For 6 crystals that contain manganese I calculated the degree of spin polarisation near the Fermi level, density of states near the Fermi level and net spin moment per atom with HLE17, running the calculations in VASP 6.6.1. The results are in the table that follows. For the structures themselves I relied on a prior relaxation with PBEsol. The mean atomic mass is given by the formula and does not depend on the calculations.

| crystal | mean atomic mass (u) | degree of spin polarisation (%) | DOS within 0.2 eV of the Fermi level (states/eV per atom) | net moment per atom (μB) |
|---|---|---|---|---|
| Mn4Co2SiPb (P-4m2) | 71.61 | 50 | 0.7 | 2.094 |
| Mn4Co2SiGe (P-4m2) | 54.79 | 60 | 0.8 | 1.990 |
| Mn3Ga4 (Immm) | 63.39 | 35 | 0.5 | 1.417 |
| Mn4Al5Ni (P4/mmm) | 41.34 | 38 | 0.6 | 1.234 |
| Mn4Al5Co (P4/mmm) | 41.36 | 45 | 0.6 | 1.192 |
| Mn3B4 (Immm) | 29.72 | 5 | 0.3 | 1.043 |

The net spin moment per atom ranges from 1.043 μB for Mn3B4 to 2.094 μB for Mn4Co2SiPb. Crystals with a higher mean atomic mass mostly have a larger net spin moment per atom as well. Compare Mn3Ga4 with Mn4Co2SiGe. Although Mn3Ga4 has the higher mean atomic mass, 63.39 u against 54.79 u, its net spin moment per atom of 1.417 μB is smaller than that of Mn4Co2SiGe, 1.990 μB. If I take the 3 crystals that contain cobalt, their net spin moments per atom average 1.759 μB. For the rest of the table the average is 1.231 μB.